**Poisson's ratio and longitudinal speed of sound of crystals that contain cadmium**

The following table collects calculated Poisson's ratio and longitudinal speed of sound for 14 crystals that contain cadmium. We obtain them with SevenNet-l3i5 in SevenNet 0.13.0.

| crystal | structure | Poisson's ratio | longitudinal speed of sound (km/s) |
|---|---|---|---|
| AlTlCdTe4 | I-4 | 0.2857 | 2.6 |
| Mg3CdO4 | Pm-3m | 0.2940 | 7.4 |
| Rb2Cd8As3P3 | P2/m | 0.2955 | 3.0 |
| Rb2Cd8As5P | Pm | 0.2981 | 2.9 |
| HfTiCd2O6 | R3 | 0.3194 | 5.7 |
| Zn3Cd2Te3Se2 | Cm | 0.3311 | 3.5 |
| Ta2CdO6 | P4_2/mnm | 0.3320 | 5.8 |
| Mg4ZnCdO6 | Cm | 0.3408 | 6.4 |
| ZnGa4CdO8 | F-43m | 0.3432 | 6.3 |
| ZnCd5Te3Se3 | Cm | 0.3507 | 3.2 |
| Zn3CdO4 | Cm | 0.3808 | 5.3 |
| MgCdPb2As4 | I-4 | 0.3808 | 3.4 |
| Mg3CdCo2Te6 | Pm | 0.3821 | 3.0 |
| CdO | P6_3mc | 0.4062 | 4.5 |

The longitudinal speed of sound ranges from 2.6 km/s for AlTlCdTe4 to 7.4 km/s for Mg3CdO4. The Poisson's ratio does not follow the longitudinal speed of sound in any clear way here. The 7 crystals that contain oxygen have a mean longitudinal speed of sound of 5.9 km/s, the others a mean of 3.1 km/s.